The table lists the volume per atom and Young's modulus of 21 crystals of space group Cm. All values were calculated with Stillinger-Weber in LAMMPS 22 Jul 2025.

```
crystal        volume per atom (Å³)  Young's modulus (GPa)
Zn3Cd3SeS5                     22.8                   94.0
Zn3Cd2Se2S3                    23.0                   91.2
Zn3CdTeSeS2                    23.9                   88.5
Zn2Cd9HgS12                    24.0                   95.0
Zn4TeSe3                       24.3                   85.3
Cd7HgS8                        24.9                   97.2
Zn2TeSe                        25.6                   82.7
ZnCd3Se4                       26.4                   80.1
Zn3Cd3Te2Se3S                  26.5                   78.2
Zn3HgTe2Se2                    26.8                   68.8
Cd10Se9S                       27.4                   80.5
CdHg2Se3                       28.0                   59.1
Zn3HgTe3Se                     28.2                   57.0
ZnCd4Te2Se2S                   28.3                   67.5
Zn3Hg3Te4Se2                   28.9                   52.6
Zn2Cd4Te3Se3                   28.9                   68.8
ZnCdTe2                        31.0                   53.2
CdHg2Te3                       33.8                   43.0
HgCdTe2                        33.8                   45.1
Cd4HgTe5                       33.9                   49.0
Cd7HgTe8                       33.9                   50.1
```

At 97.2 GPa, the Young's modulus of Cd7HgS8 is the highest in the set. The Young's modulus of CdHg2Te3 is the lowest, at 43.0 GPa. Crystals with a higher Young's modulus mostly have a smaller volume per atom. Compare Cd7HgS8 and Zn3Cd2Se2S3. The Young's modulus is 97.2 GPa for Cd7HgS8 and 91.2 GPa for Zn3Cd2Se2S3. The volume per atom of Cd7HgS8, 24.9 Å³, is nevertheless larger than that of Zn3Cd2Se2S3, 23.0 Å³.